# Films with (100) faces compared by surface energy, density of states near the Fermi level and work function

The table lists the surface energy, density of states near the Fermi level and work function of 13 films with (100) faces, calculated with PBEsol in the unnamed code.

| crystal | crystal structure | film | surface energy (J/m²) | DOS within 0.2 eV of the Fermi level (states/eV per atom) | work function (eV) |
|---|---|---|---|---|---|
| Ta2CN(100) | Imm2 | 4.5 Å | 3.3 | 0.7 | 4.22 |
| ZrTaCu(100) | I4mm | 4.3 Å | 2.3 | 1.3 | 3.95 |
| V2In(100) | I4/mmm | 6.3 Å | 2.3 | 1.4 | 3.69 |
| ZrHfSi2(100) | Pmn2_1 | 7.5 Å | 2.1 | 0.5 | 3.63 |
| YNi2Si2(100) | I4/mmm | 3.9 Å | 2.0 | 0.8 | 4.33 |
| Nb4CN2(100) | I-4m2 | 4.4 Å | 1.9 | 0.6 | 3.36 |
| LaCo2Ge2(100) | I4/mmm | 6.0 Å | 1.7 | 0.9 | 3.86 |
| Y2Ni2Ge(100) | Immm | 8.2 Å | 1.5 | 0.7 | 3.56 |
| Sr2NbRuO6(100) | I4/m | 8.4 Å | 1.4 | 0.4 | 4.01 |
| LaCoSi(100) | P4/nmm | 6.0 Å | 1.4 | 0.9 | 2.95 |
| LaNiBP(100) | P4/nmm | 10.1 Å | 1.3 | 0.4 | 3.51 |
| AgAu3(100) | I4/mmm | 4.1 Å | 1.2 | 0.3 | 5.12 |
| Sr2FeCuSO3(100) | P4/nmm | 9.6 Å | 0.9 | 0.3 | 3.37 |

In most of the table, where the surface energy is higher, the density of states near the Fermi level is higher as well. The tendency does not hold for ZrHfSi2(100) and LaCoSi(100). The surface energy of ZrHfSi2(100), 2.1 J/m², is higher than that of LaCoSi(100), 1.4 J/m², but its density of states near the Fermi level, 0.5 states/eV per atom, is lower than the 0.9 states/eV per atom of LaCoSi(100).